Data on crystals that contain manganese: formation energy and maximum atomic spin moment

The table below lists the formation energy and maximum atomic spin moment of 11 crystals that contain manganese, all calculated with PBE in VASP 6.6.1.

| crystal | structure | formation energy (eV/atom) | max. spin moment of an atom (μB) |
|---|---|---|---|
| Mn5NiP4 | Cmc2_1 | -0.509 | 2.3 |
| Zr2Mn3Sb4 | P2/m | -0.215 | 3.4 |
| Mn3FeC3 | Cmcm | 0.390 | 2.4 |
| Mn3W3C | Fd-3m | -0.071 | 0.6 |
| LaMn3In6 | P2_1/m | -0.039 | 3.3 |
| MgMn2Se3 | Cmcm | -0.708 | 4.1 |
| Li4MnF7 | F-43m | -2.777 | 3.7 |
| Ti5MnSn3 | P6_3/mcm | -0.329 | 0.0 |
| Ta3MnGa2C | Fd-3m | -0.443 | 2.1 |
| V3MnP3 | C2/m | -0.756 | 1.2 |
| Mn4Co6IrSi6 | Im-3m | -0.413 | 3.1 |

The values give no clear sign that the formation energy depends on the maximum atomic spin moment here.